### Table of lattice parameter a, formation energy and Poisson's ratio for crystals of space group P3m1 that contain sulfur

For 7 crystals of space group P3m1 that contain sulfur, the lattice parameter a, formation energy and Poisson's ratio were calculated with PBE+D3(BJ). The calculations were run in CP2K, and the results are collected in the table.

| crystal | a (Å) | formation energy (eV/atom) | Poisson's ratio |
|---|---|---|---|
| In4Se3S | 4.003 | −0.525 | 0.2799 |
| ZnCd2SeS2 | 4.081 | −0.676 | 0.3642 |
| Al4Se3S | 3.686 | −0.740 | 0.2551 |
| Cd4TeSe2S | 4.370 | −0.511 | 0.3951 |
| Sn2SeS3 | 3.737 | −0.419 | 0.2462 |
| Cd2HgSeS2 | 4.238 | −0.484 | 0.3767 |
| GeSeS | 3.526 | −0.250 | 0.2503 |

A tendency can be seen for the lattice parameter a to be larger in crystals whose Poisson's ratio is higher. Al4Se3S and Sn2SeS3 go against this. Although the Poisson's ratio of Al4Se3S (0.2551) is higher than that of Sn2SeS3 (0.2462), a smaller lattice parameter a is obtained for Al4Se3S: 3.686 Å against 3.737 Å. The Poisson's ratio of Cd4TeSe2S, 0.3951, is the highest value in the table. At the other end, 0.2462 is obtained for Sn2SeS3. Among the listed crystals, 3 contain cadmium. Their mean Poisson's ratio is 0.3787, against 0.2579 for the others.